### Elastic constant C13, elastic constant C33 and band gap of crystals that contain gallium

Calculations with PBEsol in Quantum ESPRESSO 7.5 were performed for 7 crystals that contain gallium, and the resulting elastic constant C13, elastic constant C33 and band gap are collected in the table below.

| crystal | structure | C13 (GPa) | C33 (GPa) | band gap (eV) |
|---|---|---|---|---|
| Al5GaN6 | R3 | 105.54 | 369.27 | 3.7 |
| YGaN2 | P4/mmm | 105.11 | 303.47 | 0.0 |
| Al2GaN3 | I-4m2 | 155.76 | 276.87 | 3.1 |
| YAlGa2N4 | P-42m | 136.59 | 208.89 | 1.5 |
| Ga3InSb4 | P-4m2 | 35.88 | 73.24 | 0.0 |
| CaGaGeH | P3m1 | 22.66 | 71.07 | 0.3 |
| NaGaSe2 | I-42d | 25.90 | 24.10 | 1.7 |

A higher elastic constant C33 tends to go with a higher elastic constant C13 in this table. This does not hold for Al5GaN6 and Al2GaN3. The elastic constant C33 of Al5GaN6 is higher (369.27 GPa against 276.87 GPa), but its elastic constant C13 is lower (105.54 GPa against 155.76 GPa).

The highest elastic constant C13 in the table is found for Al2GaN3 (155.76 GPa), the lowest for CaGaGeH (22.66 GPa). The 4 crystals that contain nitrogen have a mean elastic constant C13 of 125.75 GPa, the others one of 28.15 GPa.